Calculated values of density of states near the Fermi level and formation energy are given for 9 crystals that contain germanium. The calculations used PBE in SIESTA. The mean atomic mass is fixed by the formula and does not depend on the calculations.

| crystal | structure | DOS within 0.2 eV of the Fermi level (states/eV per atom) | mean atomic mass (u) | formation energy (eV/atom) |
|---|---|---|---|---|
| Ru4Si3Ge | Pm | 0.710 | 70.15 | −0.4149 |
| Ni5Ge3 | Cmmm | 0.611 | 63.92 | −0.1871 |
| GeSnSe4 | Cmmm | 0.460 | 84.54 | −0.0345 |
| IrRuGe2 | Pmc2_1 | 0.449 | 109.64 | −0.2126 |
| Li4InGe | P-6m2 | 0.319 | 35.87 | −0.2562 |
| Si3Ge4Pb | P3m1 | 0.146 | 72.75 | 0.1589 |
| SiGe2C | P3m1 | 0.136 | 46.34 | 0.5644 |
| Ge2SnPb | P3m1 | 0.091 | 117.79 | 0.1713 |
| Ge5C3 | Pmm2 | 0.088 | 49.90 | 0.5859 |

Of all the entries, Ge5C3 has the highest formation energy, at 0.5859 eV/atom. The lowest formation energy, −0.4149 eV/atom, is found for Ru4Si3Ge. Where the formation energy is higher, the density of states near the Fermi level is mostly lower. Compare Ni5Ge3 with Li4InGe: the formation energy is −0.1871 eV/atom against −0.2562 eV/atom, so higher for Ni5Ge3, while the density of states near the Fermi level of Ni5Ge3 is higher, 0.611 states/eV per atom against 0.319 states/eV per atom.